# Table of density of states near the Fermi level, change in volume per atom and distance to the site's neighbours for point defects in crystals that contain molybdenum

This table holds 14 point defects in crystals that contain molybdenum. Each row gives the density of states near the Fermi level, change in volume per atom and distance to the site's neighbours, calculated with PBE in the unnamed plane-wave code.

\begin{tabular}{lrrrrr}
\hline
crystal & crystal structure & defect & DOS within 0.4 eV of the Fermi level (states/eV per atom) & change in volume (\%) & mean distance to neighbours (Å) \\
\hline
Al10WMo & P312 & Cd-doped, cell of 48 atoms & 0.20 & 0.88 & 2.84 \\
Al5Mo & R-3c & 10\% Ga & 0.26 & 0.33 & 2.81 \\
Zr2NbMoC4 & C2/m & Si-doped, cell of 32 atoms & 0.36 & 3.43 & 2.53 \\
Ti3MoSi8 & Imm2 & Mg-doped, cell of 60 atoms & 0.40 & 0.78 & 2.72 \\
Al2Mo & P4/mmm & W-doped, cell of 36 atoms & 0.44 & 0.10 & 2.69 \\
TaW2Mo2N5 & P-6m2 & 5\% C & 0.49 & 0.05 & 2.19 \\
TaMoC2 & P-6m2 & 25\% Nb & 0.51 & 0.02 & 2.28 \\
W3Mo & Cmmm & 11.1\% Cr & 0.54 & -0.63 & 2.72 \\
TaWMo2 & Cmm2 & 11.1\% Ti & 0.54 & -0.27 & 2.79 \\
WMoN2 & Pmm2 & V-doped, cell of 32 atoms & 0.54 & -1.04 & 2.16 \\
Mo3B2 & P4/mbm & Ga-doped, cell of 30 atoms & 0.55 & 2.92 & 2.15 \\
W2MoN3 & P3m1 & 25\% Zr & 0.66 & 4.90 & 2.10 \\
TiTaMo4 & Amm2 & Hf-doped, cell of 36 atoms & 0.71 & 0.79 & 2.98 \\
Co3Mo & P6\_3/mmc & Ru-doped, cell of 24 atoms & 0.93 & 1.54 & 2.57 \\
\hline
\end{tabular}

The change in volume per atom neither rises nor falls in any clear way with the distance to the site's neighbours here. V-doped WMoN2 shows the smallest change in volume per atom, -1.04 %. W2MoN3 with 25% Zr shows the largest, 4.90 %.